### Crystals that contain yttrium: effective hole mass, effective electron mass and band gap

So far, 17 crystals that contain yttrium have been calculated with PBEsol in VASP 6.6.1, and their effective hole mass, effective electron mass and band gap are listed in the table. The column of mean atomic masses follows from each formula and needs no calculation.

| crystal | structure | hole mass (mₑ) | electron mass (mₑ) | band gap (eV) | mean atomic mass (u) |
|---|---|---|---|---|---|
| YAl2InO6 | R3 | 1.561 | 0.37 | 3.4 | 35.4 |
| Y2Si2O7 | P2_1/m | 4.069 | 0.47 | 5.2 | 31.5 |
| Y2AlIn2N5 | R-3m | 0.622 | 0.38 | 1.4 | 50.4 |
| La2YSc3O9 | P3m1 | 3.679 | 1.79 | 3.0 | 43.0 |
| Y3AlGa2N6 | Cm | 2.197 | 0.25 | 1.6 | 43.1 |
| Y2BiSb3Br2O8 | I4mm | 0.818 | 0.24 | 0.6 | 65.0 |
| Y8Te3SO8 | P4/mmm | 0.465 | 1.98 | 1.0 | 62.7 |
| YScAl2O6 | P2_1/c | 1.157 | 0.47 | 3.3 | 28.4 |
| LaYAl2O6 | P2_1/c | 1.520 | 0.47 | 3.3 | 37.8 |
| Y2Tl2S3O | Pm | 0.405 | 0.65 | 1.2 | 87.3 |
| YScIn2N4 | Pm | 0.645 | 0.24 | 1.2 | 52.4 |
| KYZr2O6 | Amm2 | 1.633 | 1.14 | 3.7 | 40.6 |
| YGa3N4 | Amm2 | 1.317 | 0.15 | 1.0 | 44.3 |
| YAlIn2N4 | I-4 | 2.187 | 0.26 | 1.2 | 50.2 |
| YAl4Ga3N8 | Cm | 3.158 | 0.25 | 2.3 | 32.4 |
| YScGa2O6 | P2_1/c | 1.136 | 0.38 | 2.3 | 36.9 |
| YAlIn2N4 | C2/m | 0.446 | 0.14 | 1.0 | 50.2 |

In general, the mean atomic mass is lower where the band gap is larger, with some exceptions. For KYZr2O6 and YAl4Ga3N8, things go the other way: KYZr2O6 leads in band gap with 3.7 eV against 2.3 eV, but its mean atomic mass is higher, at 40.6 u compared with 32.4 u.

For the rest of the table the mean band gap is 1.4 eV, whereas the 10 crystals that contain oxygen average 2.7 eV. For band gap, the range runs from 0.6 eV for Y2BiSb3Br2O8 up to 5.2 eV for Y2Si2O7.

As is usual for PBEsol, the band gaps here are likely smaller than measured ones.